I calculated the Debye temperature, density, bulk modulus and mean nearest-neighbour distance of 7 crystals that contain aluminium with MACE-MPA-0, using MACE, and the values are collected in the table below.

| crystal | structure | elastic Debye temperature (K) | density (g/cm³) | bulk modulus (GPa) | mean nearest-neighbour distance (Å) |
|---|---|---|---|---|---|
| Lu2ScAlO6 | C2/m | 337 | 7.6 | 170.12 | 1.990 |
| AlGaInAs3 | Imm2 | 269 | 4.7 | 62.12 | 2.522 |
| ScAl2GaO6 | P-3m1 | 727 | 4.3 | 193.19 | 1.921 |
| AlGaSbP | Pm | 318 | 4.2 | 65.82 | 2.449 |
| Al2Ga3InSb6 | P31m | 233 | 5.0 | 48.92 | 2.695 |
| Al2InSb2As | Cm | 239 | 4.6 | 49.95 | 2.588 |
| Al4Sb3As3P4 | R3m | 236 | 3.8 | 43.05 | 2.481 |

I see a general trend: a higher Debye temperature usually comes with a higher bulk modulus. One case that goes against this is Al4Sb3As3P4 and Al2Ga3InSb6: Al4Sb3As3P4 has the higher Debye temperature of the two (236 K against 233 K), yet its bulk modulus of 43.05 GPa is lower than the 48.92 GPa of Al2Ga3InSb6. ScAl2GaO6 comes out on top in Debye temperature at 727 K, while Al2Ga3InSb6 sits at the bottom with 233 K.

Calculations of this kind do not tell us whether all of these crystals can actually be made, and some of them exist only on paper.